# Single layers: electron affinity, ionisation energy and band gap

This table collects calculated electron affinity, ionisation energy and band gap for 8 single layers, obtained with LDA as implemented in VASP. The crystal structures were relaxed with PBEsol before these calculations.

| crystal | electron affinity (eV) | ionisation energy (eV) | band gap (eV) |
|---|---|---|---|
| ZrPtS4 | 5.4 | 6.1 | 0.679 |
| ZrSnS4 | 6.5 | 6.7 | 0.146 |
| SbCl3 | 4.6 | 7.3 | 2.721 |
| CdBiSbTe4 | 4.6 | 5.2 | 0.556 |
| NbReS4 | 4.6 | 6.0 | 1.423 |
| BiCl3 | 4.6 | 7.9 | 3.286 |
| AsCl3 | 4.5 | 7.4 | 2.922 |
| NbReMo2S8 | 4.5 | 6.1 | 1.623 |

There is a tendency for the ionisation energy to be higher where the band gap is larger. For NbReS4 and ZrSnS4, the tendency is reversed. Although NbReS4 has the larger band gap (1.423 eV against 0.146 eV), its ionisation energy of 6.0 eV is lower than that of ZrSnS4, 6.7 eV.